## Computed mean nearest-neighbour distance and surface energy of films with (001) faces

The table below lists mean nearest-neighbour distance and surface energy for 18 films with (001) faces. These are calculated values, obtained with MACE-MPA-0+D3(BJ) using MACE.

| crystal | crystal structure | film | mean nearest-neighbour distance (Å) | surface energy (J/m²) |
|---|---|---|---|---|
| CoSi(001) | P2_13 | 11.0 Å | 2.2889 | 2.85 |
| TaAs2(001) | C2/m | 20.2 Å | 2.5886 | 2.34 |
| ZrO2(001) | P2_1/c | 10.4 Å | 2.0278 | 1.49 |
| HfTiO4(001) | P2/c | 10.3 Å | 1.9571 | 1.32 |
| ThGeO4(001) | I4_1/a | 11.5 Å | 1.8769 | 1.12 |
| PtSnSe(001) | P2_13 | 6.4 Å | 2.5366 | 0.80 |
| MgS(001) | rock salt | 15.7 Å | 2.5438 | 0.71 |
| GaBiO3(001) | C2/m | 13.8 Å | 2.0413 | 0.70 |
| LiBeAs(001) | P4/nmm | 6.1 Å | 2.4406 | 0.70 |
| Na2S(001) | Pnma | 12.5 Å | 2.7150 | 0.69 |
| TiO2(001) | C2/m | 12.5 Å | 1.8617 | 0.65 |
| PtI2(001) | P2_1/c | 13.4 Å | 2.6164 | 0.62 |
| InSe(001) | Pnnm | 10.3 Å | 2.6217 | 0.59 |
| MgSe(001) | rock salt | 16.3 Å | 2.6703 | 0.58 |
| CdSb(001) | Pbca | 4.3 Å | 2.7685 | 0.53 |
| AgCl(001) | rock salt | 16.8 Å | 2.7539 | 0.37 |
| InS(001) | Pnnm | 3.9 Å | 2.5539 | 0.29 |
| KCl(001) | rock salt | 9.4 Å | 3.1393 | 0.24 |

If you compare surface energies and mean nearest-neighbour distances, the crystals with the higher surface energies mostly have the smaller mean nearest-neighbour distances. TaAs2(001) goes against this. Its surface energy is higher than that of TiO2(001) (2.34 J/m² against 0.65 J/m²), yet its mean nearest-neighbour distance is larger (2.5886 Å against 1.8617 Å). Likewise, Na2S(001) has a higher surface energy than InS(001) (0.69 J/m² and 0.29 J/m²), while the mean nearest-neighbour distance of Na2S(001), 2.7150 Å, is larger than the 2.5539 Å found for InS(001). GaBiO3(001) and Na2S(001) have nearly the same surface energy (0.70 J/m² and 0.69 J/m²), but their mean nearest-neighbour distances differ clearly, at 2.0413 Å and 2.7150 Å. The highest surface energy in the table belongs to CoSi(001) (2.85 J/m²), and the lowest to KCl(001) (0.24 J/m²).